## Table of maximum gap near the Fermi level, maximum atomic spin moment and distance to the site's neighbours for point defects in crystals that contain oxygen

The table contains 11 point defects in crystals that contain oxygen together with their maximum gap near the Fermi level, maximum atomic spin moment and distance to the site's neighbours, which were calculated with r2SCAN+D3(BJ) in VASP 6.6.1.

| crystal | crystal structure | defect | max. gap near the Fermi level (eV) | max. spin moment of an atom (μB) | mean distance to neighbours (Å) |
|---|---|---|---|---|---|
| CaH2O2 | P-3m1 | P-doped, cell of 30 atoms | 2.84 | 0.384 | 1.4010 |
| MgSnO2 | Pm | Al-doped, cell of 24 atoms | 1.38 | 0.190 | 1.8579 |
| CrO3 | Ama2 | 12.5% Ta | 1.55 | 0.614 | 1.8703 |
| NbCl3O | P-42_1m | 12.5% N | 1.39 | 0.552 | 1.9136 |
| AlClO | Pmmn | N-doped, cell of 24 atoms | 4.96 | 0.513 | 1.9560 |
| SiO2 | I4/mcm | Sb-doped, cell of 24 atoms | 2.98 | 0.283 | 2.0198 |
| PbO | P4/nmm | 6.25% Ag | 0.66 | 0.406 | 2.1217 |
| ZrO2 | CdI2 type | 5.56% N | 2.10 | 0.548 | 2.1858 |
| Mg2H2O3 | P-3m1 | P-doped, cell of 28 atoms | 1.69 | 0.324 | 2.3592 |
| Bi2BrClO2 | P4mm | Pb-doped, cell of 24 atoms | 2.22 | 0.211 | 2.3870 |
| InBrO | Pmmn | 12.5% S | 1.32 | 0.545 | 2.5763 |

The largest distance to the site's neighbours in the table was found for InBrO with 12.5% S, at 2.5763 Å, while the smallest distance to the site's neighbours was that of P-doped CaH2O2, at 1.4010 Å. Sorting the crystals by distance to the site's neighbours did not bring them into any recognisable order of maximum gap near the Fermi level.